## Calculated Poisson's ratio, Young's modulus and Debye temperature for crystals that contain tellurium

The following table covers 17 crystals that contain tellurium. It shows their calculated Poisson's ratio, Young's modulus and Debye temperature, obtained with PET-OMAD-S in UPET. It is worth remembering that some of these crystals exist only on paper. Calculations of this kind cannot show whether all of them can be made.

\begin{tabular}{lrrrr}
\hline
crystal & structure & Poisson's ratio & Young's modulus (GPa) & elastic Debye temperature (K) \\
\hline
HfSnTe4 & I-4 & 0.228 & 22.89 & 122 \\
Sn3TeSe3S2 & R3 & 0.240 & 39.15 & 188 \\
MgBeTe4 & P2\_1/c & 0.248 & 76.28 & 255 \\
W2TeO9 & P-3m1 & 0.264 & 306.77 & 602 \\
Ta2Nb2TeC2S & Pmn2\_1 & 0.271 & 289.81 & 449 \\
Ba4TeSe3 & Pm-3m & 0.273 & 48.62 & 192 \\
Zn8Te4Se3S & I-4m2 & 0.300 & 67.18 & 248 \\
MgZn5Te3S3 & P31m & 0.321 & 58.36 & 249 \\
Zn3CdTeS3 & P3m1 & 0.326 & 64.27 & 263 \\
ZnCd4Te5 & R3m & 0.335 & 40.58 & 169 \\
SrGeTeS6 & P-31c & 0.338 & 48.07 & 256 \\
CsKMgTe2 & P-4m2 & 0.341 & 19.80 & 138 \\
Cd2Cu4Sn2Te7S & Cm & 0.343 & 47.20 & 188 \\
CdTe & zinc blende & 0.350 & 36.66 & 157 \\
Cd2Pb2TeSe2S & Pm & 0.357 & 39.40 & 156 \\
Cd3TeSeS & P3m1 & 0.367 & 39.07 & 176 \\
ScRh6Te2C2 & Pm & 0.399 & 84.42 & 244 \\
\hline
\end{tabular}

- Of all the crystals here, W2TeO9 has the highest Debye temperature, with 602 K. The lowest Debye temperature is found for HfSnTe4, with 122 K.
- Sorting the rows by Young's modulus reveals a pattern. Crystals whose Young's modulus is higher tend to have a Debye temperature that is higher, though not in every case.
- Not every pair fits. Compare ScRh6Te2C2 (Young's modulus 84.42 GPa, Debye temperature 244 K) with SrGeTeS6 (Young's modulus 48.07 GPa, Debye temperature 256 K). The Young's modulus is higher for ScRh6Te2C2, and yet the Debye temperature is lower.
- A further exception comes from MgBeTe4 and Zn3CdTeS3. Here MgBeTe4 has a higher Young's modulus of 76.28 GPa, while Zn3CdTeS3 has 64.27 GPa. Even so, the Debye temperature of MgBeTe4 is lower: 255 K against 263 K.